Exercise: comparing band gap and effective electron mass across crystals that contain hafnium

We start from a table of 8 crystals that contain hafnium. The columns give the band gap and effective electron mass, which were obtained from PBE calculations run in CP2K. Keep in mind that the geometries come from an earlier relaxation with LDA. The mean atomic mass is not a result of the calculations. It follows directly from the chemical formula.

\begin{tabular}{lrrrr}
\hline
crystal & structure & band gap (eV) & mean atomic mass (u) & electron mass (mₑ) \\
\hline
Sr2HfPbO6 & Amm2 & 1.336 & 65.7 & 0.3 \\
Hf3TiSi2C6 & P31m & 0.624 & 59.3 & 0.4 \\
Sr2HfTiO6 & P4mm & 2.703 & 49.8 & 0.7 \\
Cs2HfF6 & P-3m1 & 7.863 & 62.0 & 1.1 \\
Hf2AgIrSn2 & R3m & 0.790 & 149.1 & 0.4 \\
Sr2ZrHfS2O4 & I4/m & 2.631 & 57.3 & 0.6 \\
Sr2ZrHfS4O2 & C2/m & 0.929 & 60.5 & 0.3 \\
ZrHf3O8 & P-4m2 & 4.506 & 62.9 & 1.0 \\
\hline
\end{tabular}

Comparing the columns, crystals with a larger effective electron mass mostly have a larger band gap as well. A departure from this is found for Hf3TiSi2C6 and Sr2HfPbO6. Although the effective electron mass of Hf3TiSi2C6 is larger (0.4 mₑ versus 0.3 mₑ), its band gap is smaller (0.624 eV versus 1.336 eV). If we sort by band gap, Cs2HfF6 comes out on top with 7.863 eV and Hf3TiSi2C6 ends up last with 0.624 eV.